The values below were calculated, not measured. They cover band gaps for 9 crystals of space group P-3m1 and were obtained with r2SCAN+D3(BJ) in VASP. These calculations used structures relaxed previously with r2SCAN. The mean atomic mass was not calculated but followed from the formula.

| crystal | band gap (eV) | mean atomic mass (u) |
|---|---|---|
| MgZn2Te3 | 0.000 | 89.64 |
| Cs3SrPb2Cl9 | 3.827 | 81.32 |
| SrZn2As2 | 0.710 | 73.64 |
| MgZn2Se3 | 0.254 | 65.33 |
| SrZn2P2 | 1.090 | 56.07 |
| SrZn2N2 | 0.938 | 49.28 |
| MgZn2S3 | 1.087 | 41.87 |
| Al3Cu2 | 0.000 | 41.61 |
| MgZn2O3 | 2.586 | 33.84 |

No clear relation between band gap and mean atomic mass was found in this table. The series SrZn2N2 0.938 eV, SrZn2P2 1.090 eV, SrZn2As2 0.710 eV replaced one element by the next in its group, and the band gap changed direction along the way.